Below are 9 crystals that contain oxygen. For each, the table gives band gap and density as calculated with LDA in SIESTA 5.4.2.

```
crystal     structure  band gap (eV)  density (g/cm³)
TiIr2WO8         Cmm2           0.39            9.791
TaVO4            Cmmm           0.00            7.766
Hf2NbFeO8        Cmm2           0.35            7.667
ZnSeO3           Pnma           3.30            5.972
BaSrTi2O6        Amm2           1.84            5.825
TiRuO4        P-42_1m           0.00            5.820
BaCa2Ti3O9       Cmmm           1.77            4.875
TiO2           rutile           1.81            4.368
MoSeO6         P4/mmm           0.00            4.198
```

In this table, density and band gap show no clear relation. Volumes from LDA tend to be a little too small, so densities come out a little too high.